The change in volume per atom and distance to the site's neighbours of 10 point defects in crystals that contain indium were calculated with PET-OMat-S+D3(BJ). The program was UPET. The results are in the table.

| crystal | crystal structure | defect | change in volume (%) | mean distance to neighbours (Å) |
|---|---|---|---|---|
| GaIn3TeSe3 | P3m1 | I-doped, cell of 32 atoms | 2.264 | 2.883 |
| Ga3InTeSe3 | P3m1 | Br-doped, cell of 32 atoms | 1.381 | 2.721 |
| AlIn5Sb2P4 | P3m1 | As-doped, cell of 36 atoms | −1.183 | 2.594 |
| In3SbAsP | Pm | Si-doped, cell of 24 atoms | −0.548 | 2.558 |
| AlInSbP | P3m1 | 25% Si | 1.075 | 2.535 |
| MgIn2S4 | I4_1/amd | Si-doped, cell of 28 atoms | −2.963 | 2.374 |
| ScAl4InN6 | Cm | 25% Cd | 8.575 | 2.236 |
| GaIn3O6 | R3 | Sn-doped, cell of 40 atoms | 0.180 | 2.125 |
| Al2InN3 | Cmc2_1 | 16.7% C | 2.895 | 1.969 |
| InBrO | Pmmn | Ge-doped, cell of 24 atoms | −1.171 | 1.937 |

There is no clear connection between the change in volume per atom and the distance to the site's neighbours in these data. The distance to the site's neighbours ranges from 1.937 Å for Ge-doped InBrO to 2.883 Å for I-doped GaIn3TeSe3.